Results for films that contain scandium: surface energy and electron affinity

Calculations with HSE06, run in the unnamed plane-wave code, provide the surface energy and electron affinity of the 9 films that contain scandium below.

| crystal | crystal structure | film | surface energy (J/m²) | electron affinity (eV) |
|---|---|---|---|---|
| ScTaO4(110) | P2/c | 7.3 Å | 1.4 | 2.65 |
| Sc6TeO12(11-20) | R-3 | 9.2 Å | 1.3 | 1.55 |
| ScHfTaO6(100) | P4_2nm | 4.8 Å | 1.2 | 3.21 |
| Sr2ScBiO6(11-20) | R-3 | 8.7 Å | 1.1 | 4.09 |
| ScZrTaO6(100) | P4_2nm | 4.8 Å | 1.1 | 3.28 |
| ScInS2(11-20) | P6_3/mmc | 9.2 Å | 0.6 | 2.68 |
| ScInSe2(11-20) | R3m | 9.6 Å | 0.5 | 3.57 |
| Sc2TeS2(010) | Immm | 7.6 Å | 0.4 | 3.81 |
| ScVO4(101) | I4_1/a | 4.4 Å | 0.4 | 3.46 |

A higher surface energy generally goes along with a smaller electron affinity in this table, although the trend is not strict. Sr2ScBiO6(11-20) runs against this trend. Its surface energy is higher than that of ScVO4(101) (1.1 J/m² against 0.4 J/m²), yet its electron affinity is larger (4.09 eV against 3.46 eV). The 6 crystals that contain oxygen have a mean surface energy of 1.1 J/m², the others a mean of 0.5 J/m².